**Sulfur-doped crystals: calculated gap between filled and empty levels, distance to the site's neighbours and change in volume per atom**

For 10 sulfur-doped crystals, we calculated the gap between filled and empty levels, distance to the site's neighbours and change in volume per atom using PBEsol as implemented in the unnamed code, and the results are collected here.

```
crystal,crystal structure,defect,gap between filled and empty levels (eV),mean distance to neighbours (Å),change in volume (%)
Ag4I3Br,P3m1,"S-doped, cell of 32 atoms",0.00,2.40,-2.9
GaCuSe2,I-42d,"S-doped, cell of 32 atoms",0.17,2.29,-1.0
MgSiP2,I-42d,"S-doped, cell of 40 atoms",0.00,2.30,-0.5
LuVO4,I4_1/amd,"S-doped, cell of 36 atoms",2.17,2.05,2.8
GaAgO2,Pna2_1,"S-doped, cell of 32 atoms",0.00,2.27,2.9
AlAgO2,Pna2_1,"S-doped, cell of 32 atoms",0.38,2.25,3.6
LiNbO3,R3c,"S-doped, cell of 40 atoms",2.01,2.35,3.6
Al4Bi2O9,Pbam,"S-doped, cell of 30 atoms",2.36,2.32,3.8
SrCa4O5,C2/m,"S-doped, cell of 30 atoms",3.15,2.64,4.2
BaAl2O4,P6_322,"S-doped, cell of 42 atoms",3.82,2.24,4.4
```

As a general tendency, the gap between filled and empty levels is larger in crystals whose change in volume per atom is larger. Compare S-doped GaAgO2 and S-doped GaCuSe2: the change in volume per atom is larger for S-doped GaAgO2 (2.9 % against -1.0 %), while the gap between filled and empty levels of S-doped GaAgO2 is smaller (0.00 eV against 0.17 eV). S-doped AlAgO2 and S-doped LuVO4 do not follow the tendency either, since S-doped AlAgO2 has the larger change in volume per atom (3.6 % vs. 2.8 %) while its gap between filled and empty levels is smaller than that of S-doped LuVO4 (0.38 eV vs. 2.17 eV). For the 7 crystals that contain oxygen, the gap between filled and empty levels averages 1.98 eV. The other crystals average 0.06 eV.